Here we look at 13 crystals of four elements. Their band gap, effective hole mass and effective electron mass were calculated with PBEsol, using SIESTA, and are given in the table. Before these calculations, the crystal structures had been relaxed with HSE06. Unlike the other columns, the mean atomic mass is taken from the formula and not from the calculations.

| crystal | structure | band gap (eV) | hole mass (mₑ) | mean atomic mass (u) | electron mass (mₑ) |
|---|---|---|---|---|---|
| Zn4CdSe3S2 | R3m | 1.31 | 0.27 | 67.5 | 0.11 |
| MgAg2SiTe4 | I-4 | 0.97 | 0.30 | 97.3 | 0.11 |
| ZnCu2GeS4 | Ama2 | 0.59 | 0.38 | 49.2 | 0.15 |
| InAg2BS4 | I-4 | 1.15 | 0.75 | 58.7 | 0.18 |
| MgZn2CdS4 | I-42m | 2.10 | 0.44 | 49.5 | 0.18 |
| CsRb3Pb4Br12 | Im-3m | 1.60 | 0.15 | 108.8 | 0.20 |
| Cs3RbPb4Br12 | Im-3m | 1.61 | 0.15 | 113.6 | 0.20 |
| CsRbPb2Br6 | P4/mmm | 1.61 | 0.15 | 111.2 | 0.20 |
| Nb4Co4Si3Ge | P-43m | 0.82 | 0.54 | 63.7 | 0.21 |
| Sc2In2P3F3 | C2 | 0.45 | 1.28 | 46.9 | 0.25 |
| ScTaPb2O6 | I4/m | 2.30 | 0.76 | 73.6 | 0.29 |
| Al4Sb2AsP | Cm | 0.83 | 0.22 | 57.2 | 0.33 |
| ScAgSeS | R3m | 1.08 | 0.30 | 66.0 | 1.20 |

The 3 crystals that contain scandium have a mean effective hole mass of 0.78 mₑ, compared with 0.34 mₑ for the others. Most of the time, the crystals whose mean atomic mass is higher are the ones whose effective hole mass is smaller. This does not hold for ScTaPb2O6 and Al4Sb2AsP, though: the mean atomic mass of ScTaPb2O6 is higher (73.6 u compared with 57.2 u), yet its effective hole mass is larger than that of Al4Sb2AsP (0.76 mₑ compared with 0.22 mₑ).